### Calculated values of formation energy, volume per atom and band gap for crystals that contain sulfur

This table holds calculated values, not measured ones: the formation energy, volume per atom and band gap of 7 crystals that contain sulfur, obtained with rev-vdW-DF2 in CP2K. The column for mean atomic mass needs no calculation. It follows from the formula of each crystal.

| crystal | formation energy (eV/atom) | volume per atom (Å³) | mean atomic mass (u) | band gap (eV) |
|---|---|---|---|---|
| Pb2SeS (P4/nmm) | −0.6499 | 29.071 | 131 | 0.376 |
| TiWTe2S2 (P3m1) | −0.7478 | 22.532 | 92 | 0.000 |
| Cd5HgSe3S3 (P3m1) | −0.5776 | 27.936 | 91 | 0.206 |
| PtSnSe2S2 (P-3m1) | −0.3661 | 22.415 | 89 | 0.283 |
| SnSeS (C2/m) | −0.3807 | 25.125 | 77 | 0.491 |
| HfTaSnS6 (P3m1) | −1.1316 | 21.445 | 75 | 0.000 |
| ZrReS4 (P-6m2) | −0.9659 | 19.972 | 68 | 0.000 |

Crystals with a higher formation energy mostly have a larger band gap as well. Cd5HgSe3S3 and Pb2SeS go against this: with −0.5776 eV/atom against −0.6499 eV/atom, Cd5HgSe3S3 has the higher formation energy, while its band gap (0.206 eV) is smaller than that of Pb2SeS (0.376 eV). If I take the 4 crystals that contain selenium, their band gaps average 0.339 eV. For the rest of the table the average is 0.000 eV.

These calculations cannot tell us whether every one of these crystals can actually be made. Some are known only on paper.